Minimum direct gaps of crystals that contain sulfur

For 11 crystals that contain sulfur, the table gives the minimum direct gaps. These are calculated values, obtained with PBEsol in GPAW. We did not relax the structures with the same method: that step had already been done with PBE. The mean atomic mass is not a result of the calculations. It follows directly from the formula of each crystal.

| crystal | minimum direct gap (eV) | mean atomic mass (u) |
|---|---|---|
| BeSO4 (I-4) | 7.031 | 18 |
| Mg3Se2S (Imm2) | 2.535 | 44 |
| Mg2Pb4SeS5 (P3m1) | 1.558 | 93 |
| CdPbS2 (Cm) | 1.347 | 96 |
| MgCd3S4 (Amm2) | 1.306 | 61 |
| PtS2 (Fd-3m) | 1.257 | 86 |
| CdZnS2 (P6_3mc) | 1.147 | 60 |
| NaS (P6_3/mmc) | 1.125 | 28 |
| Tl2SnAs2S6 (P-3) | 1.072 | 79 |
| LiSbS3 (R3c) | 0.569 | 45 |
| MgCu2SnS4 (I-4) | 0.221 | 50 |

Of all the crystals in the table, BeSO4 has the largest minimum direct gap, 7.031 eV, and MgCu2SnS4 the smallest, 0.221 eV. Knowing the minimum direct gap of a crystal in this table tells us little about its mean atomic mass. Take CdZnS2 and NaS: their minimum direct gaps (1.147 eV and 1.125 eV) are close, while their mean atomic masses (60 u and 28 u) are clearly apart.